## Overview of the calculated lattice parameter a and formation energy of crystals of space group Pmm2 that contain tin

For 11 crystals of space group Pmm2 that contain tin, the lattice parameter a and formation energy were calculated with LDA using GPAW, and the results are given in the table.

| crystal | a (Å) | formation energy (eV/atom) |
|---|---|---|
| Si4Ge3Sn | 3.9653 | 0.053 |
| Ge3SnPb4 | 4.3368 | 0.225 |
| Cu3Ag3Sn2 | 4.4248 | 0.032 |
| SiSnPbC | 3.7729 | 0.883 |
| TiSnPb2O6 | 3.9542 | −2.158 |
| SiGe2Sn | 4.0709 | 0.076 |
| Ge7Sn | 4.0477 | 0.034 |
| Ni3Cu3Sn2 | 4.1905 | −0.127 |
| CdSnTeSe | 4.2769 | −0.317 |
| Zr2SnPbO6 | 4.0231 | −2.789 |
| Sr2TiSnO6 | 3.9410 | −3.047 |

A clear correlation between lattice parameter a and formation energy is not found in the present data. The 3 crystals that contain oxygen have a mean formation energy of −2.665 eV/atom, compared with 0.107 eV/atom for the remaining crystals. For Si4Ge3Sn and TiSnPb2O6, the lattice parameter a is almost identical (3.9653 Å against 3.9542 Å), whereas the formation energy differs clearly (0.053 eV/atom against −2.158 eV/atom).